## Computed Fermi velocity and density of states near the Fermi level of elemental crystals

Quantum ESPRESSO 7.5 calculations at the AM05 level provide the Fermi velocity and density of states near the Fermi level listed here for 7 elemental crystals. Relaxation of the structures had been done with PBE in advance.

| crystal | mean Fermi velocity (×10⁵ m/s) | DOS within 0.2 eV of the Fermi level (states/eV per atom) |
|---|---|---|
| Ti (hcp) | 2.7 | 1.090 |
| Ir (fcc) | 7.6 | 0.963 |
| K (hcp) | 8.0 | 0.739 |
| Au (bcc) | 13.6 | 0.296 |
| Au (C2/m) | 13.6 | 0.288 |
| Ag (fcc) | 13.8 | 0.277 |
| Ag (C2/m) | 13.9 | 0.274 |

Where the Fermi velocity is higher, the density of states near the Fermi level tends to be lower. Of all entries, Ag (C2/m) has the highest Fermi velocity, at 13.9 ×10⁵ m/s, and Ti the lowest, at 2.7 ×10⁵ m/s.